Volume per atom and density of crystals of space group Pmm2

For 10 crystals of space group Pmm2, the volume per atom and density below were calculated with PBE using VASP. Mean atomic masses follow from the formulas, not from the calculations.

```
crystal,volume per atom (Å³),density (g/cm³),mean atomic mass (u)
WMoAsP,15.5,10.34,96
NiMoSiGe,13.6,7.78,64
VMoN2,9.4,7.70,44
SrCaHf2O6,14.1,6.82,58
ZrVSiGe,16.6,6.07,61
Sc2GeTe2Se2,26.9,5.07,82
Ta3NbS10,22.9,4.96,68
AlSb3P4,22.7,4.73,65
Si2GeSn,24.7,4.16,62
SrPbPI,45.5,4.13,113
```

- Volume per atom and density tend to run opposite ways: a larger volume per atom mostly means a lower density.
- WMoAsP and VMoN2 run against the tendency. WMoAsP has the larger volume per atom, 15.5 Å³ against 9.4 Å³, yet the higher density, 10.34 g/cm³ against 7.70 g/cm³.
- Compared with VMoN2, WMoAsP has a larger volume per atom yet a higher density. The cause is its higher mean atomic mass, 96 u against 44 u.
- Of the crystals, 3 contain molybdenum. Their mean density is 8.61 g/cm³, against 5.13 g/cm³ for the rest.
- WMoAsP has the highest density in the table (10.34 g/cm³), SrPbPI the lowest density (4.13 g/cm³).

Whether each of these crystals can be made is not settled by such calculations, and some are known only on paper.